### Results for crystals of space group Imm2, lattice parameter a, shear modulus and minimum optical phonon frequency

This log entry collects the lattice parameter a, shear modulus and minimum optical phonon frequency of 10 crystals of space group Imm2, calculated at the Stillinger-Weber level in LAMMPS 22 Jul 2025.

| crystal | a (Å) | shear modulus (GPa) | min. optical phonon at Γ (cm⁻¹) |
|---|---|---|---|
| ZnCd4S5 | 4.08 | 37.1 | 75 |
| ZnCd4Se2S3 | 4.13 | 34.5 | 68 |
| ZnCdHgS3 | 4.04 | 28.1 | 67 |
| ZnHg2SeS2 | 4.10 | 26.5 | 68 |
| ZnCdHgSe3 | 4.19 | 25.1 | 60 |
| ZnCd2Te2Se | 4.37 | 23.4 | 66 |
| Zn4HgTe5 | 4.36 | 19.0 | 40 |
| ZnCdHgTe3 | 4.48 | 17.8 | 48 |
| Hg5TeSe3S | 4.31 | 17.8 | 34 |
| ZnCd2Hg2Te5 | 4.52 | 17.4 | 32 |

As a rule, though with exceptions, the minimum optical phonon frequency is higher in crystals whose shear modulus is higher. An exception is ZnCdHgS3 against ZnHg2SeS2. Its shear modulus is higher (28.1 GPa against 26.5 GPa), yet its minimum optical phonon frequency is lower (67 cm⁻¹ against 68 cm⁻¹). Mean minimum optical phonon frequency: 44 cm⁻¹ for the 5 crystals that contain tellurium, 68 cm⁻¹ for all others.